For 7 phosphorus-doped crystals, the table gives the substitution energy, change in volume per atom and distance to the site's neighbours, as calculated with PET-OMat-S+D3(BJ) in UPET 0.3.1.

```
crystal     crystal structure                                                               defect  substitution energy (eV)  change in volume (%)  mean distance to neighbours (Å)
BN                   wurtzite                                            P-doped, cell of 36 atoms                       6.4                   5.0                           1.7873
Zn3Cd2SeS4                R3m                                            P-doped, cell of 30 atoms                       2.1                   0.4                           2.3049
In4Te2SeS                P3m1                                            P-doped, cell of 32 atoms                       1.4                  -0.3                           2.5743
MoS2                 P6_3/mmc    P-doped, +1% biaxial strain in the (0001) plane, cell of 24 atoms                       1.5                  -0.6                           2.4454
As2Te3                   R-3m                                            P-doped, cell of 35 atoms                       0.4                  -0.7                           2.8171
Ga2SeS                 P6_3mc  P-doped, −1.5% biaxial strain in the (0001) plane, cell of 32 atoms                       1.7                  -0.8                           2.3161
Sb4Te3Se3                  Pm                                            P-doped, cell of 40 atoms                       0.8                  -1.6                           2.9423
```

Change in volume per atom and distance to the site's neighbours mostly run opposite: a larger change in volume per atom usually means a smaller distance to the site's neighbours. P-doped In4Te2SeS and P-doped Ga2SeS go against this. P-doped In4Te2SeS has the larger change in volume per atom (-0.3 % against -0.8 %), yet its distance to the site's neighbours is larger: 2.5743 Å against 2.3161 Å.

The energies below are for neutral defects, with the pure elements as the source and sink of exchanged atoms.